Below are band gap and surface energy for 9 films that contain tellurium. Every value comes from PBE calculations done in SIESTA 5.4.2.

```json
[
  {"crystal": "ZrTe(100)", "crystal structure": "Pnma", "film": "3.7 Å", "band gap (eV)": 0.0, "surface energy (J/m²)": 1.2},
  {"crystal": "Zn4CdTe5(100)", "crystal structure": "I-4m2", "film": "4.4 Å", "band gap (eV)": 2.4, "surface energy (J/m²)": 0.2},
  {"crystal": "MgZnCd2Te4(010)", "crystal structure": "Cm", "film": "6.9 Å", "band gap (eV)": 1.9, "surface energy (J/m²)": 0.3},
  {"crystal": "InMo3Te3(0001)", "crystal structure": "P6_3/m", "film": "6.9 Å", "band gap (eV)": 0.0, "surface energy (J/m²)": 0.8},
  {"crystal": "Hg5Te2Se2S(11-20)", "crystal structure": "R3m", "film": "9.0 Å", "band gap (eV)": 1.0, "surface energy (J/m²)": 0.2},
  {"crystal": "Bi2Sb2Te3Se3(010)", "crystal structure": "Cm", "film": "6.3 Å", "band gap (eV)": 0.2, "surface energy (J/m²)": 0.4},
  {"crystal": "CdHg2Te2S(11-20)", "crystal structure": "P3m1", "film": "6.8 Å", "band gap (eV)": 1.3, "surface energy (J/m²)": 0.2},
  {"crystal": "Be3CdTe2S2(11-20)", "crystal structure": "R3m", "film": "9.8 Å", "band gap (eV)": 1.8, "surface energy (J/m²)": 0.3},
  {"crystal": "Na2Au2TeSe(010)", "crystal structure": "Amm2", "film": "9.3 Å", "band gap (eV)": 2.1, "surface energy (J/m²)": 0.1}
]
```

Of all entries, ZrTe(100) comes out with the highest surface energy (1.2 J/m²) and Na2Au2TeSe(010) with the lowest surface energy (0.1 J/m²). On the whole, band gap and surface energy move in opposite directions. Where the band gap is larger, the surface energy is mostly lower. Compared with Hg5Te2Se2S(11-20), MgZnCd2Te4(010) has a larger band gap, 1.9 eV against 1.0 eV, and nevertheless a higher surface energy, 0.3 J/m² against 0.2 J/m².